Calculated bulk modulus and density are given for 21 crystals of space group Pm that contain silver, using PET-MAD-S 1.6 as implemented in UPET.

```
crystal        bulk modulus (GPa)  density (g/cm³)
In5AgAu4                    56.73           11.060
CuAg5Bi2                    72.49           10.643
In2CuAg5                    83.22            9.838
Cu2Ag3PdSn2                 92.68            9.808
Cu3Ag2PdSn2                106.25            9.770
CuAg5Sn2                    83.13            9.650
CuAg5Ge2                    93.62            9.360
Cu2AgSn                     99.98            9.333
AlCuAg4                     94.26            9.056
LiAg5Sn2                    67.68            8.772
In3Ag3PbSb                  54.82            8.480
In3Ag3BiSb                  51.12            8.433
Ag6AsPSe8                   39.58            5.810
In2Ag2Te3Se                 40.52            5.795
Zn2InAgSe4                  51.87            5.486
CuAg3Sb4S8                  35.51            5.067
Cu3AgSb4S8                  40.92            4.992
Cs3KAg2BiSb                 15.43            4.977
Cs2K2Ag2BiSb                16.34            4.691
CsK3Ag2BiSb                 16.72            4.452
Mg4Ga2Ag2Se7S               50.66            4.269
```

The highest density in the table belongs to In5AgAu4 (11.060 g/cm³), the lowest to Mg4Ga2Ag2Se7S (4.269 g/cm³). The data show a tendency for density to be higher where bulk modulus is higher. For Cu2AgSn and In5AgAu4, the trend is reversed: 99.98 GPa against 56.73 GPa in bulk modulus, but 9.333 g/cm³ against 11.060 g/cm³ in density, so the density of Cu2AgSn is lower. Nearly the same bulk modulus (51.12 GPa, 50.66 GPa) does not imply similar density, as In3Ag3BiSb (8.433 g/cm³) and Mg4Ga2Ag2Se7S (4.269 g/cm³) show. Among the 3 crystals that contain potassium, the mean density is 4.707 g/cm³. For all others it is 8.090 g/cm³.

As with any such calculation, the results leave open whether all of these crystals can be made. Several exist only on paper.